LDA calculations in SIESTA 5.4.2 gave the mean nearest-neighbour distance, density and minimum direct gap listed here for 12 crystals that contain aluminium.

```
crystal,structure,mean nearest-neighbour distance (Å),density (g/cm³),minimum direct gap (eV)
Sc2AlIn2N5,R-3m,2.2037,6.3,1.9
AlB2Sb2As,P3m1,2.2297,5.2,1.5
MgAl2Se4,R-3m,2.3920,4.0,1.1
Al2GaSb3,Imm2,2.6433,4.7,1.0
Al4SbAsP2,Cm,2.4048,3.3,0.8
AlBAs2,P-4m2,2.2114,4.4,0.7
AlInAs2,R3m,2.4913,4.8,0.7
AlGaIn2N4,R3m,1.9774,6.1,0.5
AlGaBAs3,P3m1,2.2597,4.7,0.4
Al4Sb3As,P3m1,2.5721,4.2,0.4
AlIn5N6,Cm,2.0556,6.6,0.4
AlIn5N6,P3m1,2.0779,6.5,0.2
```

- Crystals with a higher density mostly have a smaller mean nearest-neighbour distance.
- Compare Al2GaSb3 and MgAl2Se4: the density is 4.7 g/cm³ against 4.0 g/cm³, so higher for Al2GaSb3, but the mean nearest-neighbour distance of Al2GaSb3, 2.6433 Å, is larger than the 2.3920 Å of MgAl2Se4.
- The largest mean nearest-neighbour distance belongs to Al2GaSb3 (2.6433 Å), the smallest to AlGaIn2N4 (1.9774 Å).